**Films with (100) faces and their work function and density of states near the Fermi level**

For 9 films with (100) faces, the work function and density of states near the Fermi level were calculated with PBE. The program used was CP2K 2026.2. The table below shows the results. The structures used here are not relaxed with the same method. They were relaxed earlier with PBEsol.

| crystal | crystal structure | film | work function (eV) | DOS within 0.2 eV of the Fermi level (states/eV per atom) |
|---|---|---|---|---|
| WMo2(100) | Fmmm | 4.7 Å | 4.03 | 1.450 |
| ZrTiSi2(100) | P2_1/m | 15.4 Å | 3.63 | 0.512 |
| CdCoAs(100) | P4/nmm | 8.0 Å | 4.28 | 0.597 |
| Rh5Ru(100) | C2/m | 17.0 Å | 4.79 | 1.157 |
| Ni2Cu5(100) | C2/m | 12.3 Å | 4.63 | 0.608 |
| SrRuO3(100) | Pnma | 5.5 Å | 4.32 | 0.883 |
| PdSi(100) | Pnma | 8.3 Å | 4.86 | 0.389 |
| Ni7RuSi4(100) | C2/m | 5.1 Å | 4.33 | 0.951 |
| HfTiSi2(100) | Pmn2_1 | 5.5 Å | 4.00 | 0.518 |

There is no clear trend linking the work function to the density of states near the Fermi level in this set of crystals. The work function is largest for PdSi(100), at 4.86 eV, and smallest for ZrTiSi2(100), at 3.63 eV.